Listed: distance to the site's neighbours and change in volume per atom of 9 point defects in crystals that contain tellurium, computed with PET-OMAD-S in UPET.

```
crystal     crystal structure                      defect  mean distance to neighbours (Å)  change in volume (%)
Sn3Te2S                 P-3m1   I-doped, cell of 24 atoms                             3.25                 1.435
Tl2BiSbTe4                P-1  Zn-doped, cell of 32 atoms                             3.14                -0.050
ZnCd5Te6                 P3m1                      20% Sb                             3.08                -0.457
Ag2Te                  P2_1/c   I-doped, cell of 24 atoms                             3.07                 1.190
ScTe                 P6_3/mmc                      25% Zr                             2.91                -0.165
PdTe2                    Pa-3  Cu-doped, cell of 24 atoms                             2.70                -0.426
Cd4HgTe5                  I-4  Ga-doped, cell of 30 atoms                             2.66                -0.694
MgHgTeSe                 Pmm2                       25% P                             2.47                -4.492
ZnHgTeS                  P3m1  Ga-doped, cell of 32 atoms                             2.35                -0.832
```

- A larger distance to the site's neighbours mostly goes with a larger change in volume per atom here.
- Compare ZnCd5Te6 with 20% Sb (distance to the site's neighbours 3.08 Å, change in volume per atom -0.457 %) with ScTe with 25% Zr (distance to the site's neighbours 2.91 Å, change in volume per atom -0.165 %). ZnCd5Te6 with 20% Sb has the larger distance to the site's neighbours, yet the smaller change in volume per atom.
- Averaged over the 3 crystals that contain mercury, the change in volume per atom is -2.006 %. Over the remaining crystals it is 0.255 %.
- The largest change in volume per atom is found for I-doped Sn3Te2S (1.435 %), the smallest for MgHgTeSe with 25% P (-4.492 %).